For 9 crystals of three elements we calculated the mean nearest-neighbour distance, density and density of states near the Fermi level with r2SCAN, using VASP, and the results are collected in the following table.

| crystal | structure | mean nearest-neighbour distance (Å) | density (g/cm³) | DOS within 0.2 eV of the Fermi level (states/eV per atom) |
|---|---|---|---|---|
| Sr2LiPt | R3m | 2.89 | 4.77 | 0.640 |
| Ti4AlSi3 | I4/mmm | 2.74 | 4.30 | 0.512 |
| CdCuSe2 | R3m | 2.46 | 5.73 | 0.567 |
| Al4CoCu | P4/mmm | 2.45 | 4.18 | 0.470 |
| Cu3AsSe4 | I-42m | 2.39 | 5.64 | 0.254 |
| CsTiF3 | cubic perovskite | 2.34 | 4.92 | 0.750 |
| ZrNb3C4 | R-3m | 2.27 | 7.35 | 0.323 |
| ZrNb3N4 | Pm-3m | 2.24 | 7.86 | 0.455 |
| ZrTi2N3 | P-3m1 | 2.16 | 6.10 | 0.362 |

As a rule of thumb for this table, the mean nearest-neighbour distance is smaller in crystals whose density is higher. Sr2LiPt and Al4CoCu go against this. Although Sr2LiPt has the higher density of the two, 4.77 g/cm³ against 4.18 g/cm³, its mean nearest-neighbour distance is larger, 2.89 Å against 2.45 Å. Of the crystals in the table, Sr2LiPt has the largest mean nearest-neighbour distance, at 2.89 Å, and ZrTi2N3 has the smallest mean nearest-neighbour distance, at 2.16 Å.